Mean nearest-neighbour distance and in-plane Young's modulus of sheets that contain indium

Calculated with MACE-MPA-0+D3(BJ) in MACE 0.3.16: mean nearest-neighbour distance and in-plane Young's modulus for 6 sheets that contain indium.

| crystal | mean nearest-neighbour distance (Å) | in-plane Young's modulus (N/m) |
|---|---|---|
| GaInSe2 | 2.533 | 57.1 |
| InS | 2.537 | 60.4 |
| InSe | 2.667 | 50.4 |
| GaInTe2 | 2.688 | 45.0 |
| InSbTeSe2 | 2.825 | 39.2 |
| InTe | 2.825 | 38.5 |

On the whole, in-plane Young's modulus runs against mean nearest-neighbour distance: the larger the mean nearest-neighbour distance, the lower the in-plane Young's modulus, with exceptions. One exception: the mean nearest-neighbour distance of InS is larger than that of GaInSe2, 2.537 Å against 2.533 Å, yet its in-plane Young's modulus, 60.4 N/m, is higher than 57.1 N/m.